### Refractive index at 193 nm and onset of strong absorption for a set of crystals of three elements

For 8 crystals of three elements, we calculated the refractive index at 193 nm and onset of strong absorption with mBJ in VASP 6.6.1, and the results are collected in the table below. Structural relaxation had been carried out beforehand with HSE06.

| crystal | structure | refractive index at 193 nm | onset of absorption above 10 per μm (eV) |
|---|---|---|---|
| TiSnO3 | P4mm | 2.576 | 2.81 |
| PbTiO3 | P4mm | 2.650 | 3.94 |
| ZnSiN2 | Pna2_1 | 2.742 | 5.93 |
| Mg5ZnO6 | P-6m2 | 1.733 | 6.54 |
| CaHF | P4/nmm | 1.977 | 6.54 |
| CaHF | half-Heusler | 1.742 | 7.40 |
| GeCO4 | I-4 | 1.716 | 8.24 |
| SiGeO4 | I-4 | 1.494 | 8.71 |

Among the crystals listed, the highest refractive index at 193 nm is found for ZnSiN2, at 2.742, while SiGeO4 has the lowest, at 1.494. Across the table, refractive index at 193 nm and onset of strong absorption broadly move in opposite directions. One departure from this trend involves ZnSiN2 and TiSnO3: although the refractive index at 193 nm of ZnSiN2 is higher (2.742 versus 2.576), its onset of strong absorption, 5.93 eV, is higher than that of TiSnO3, 2.81 eV.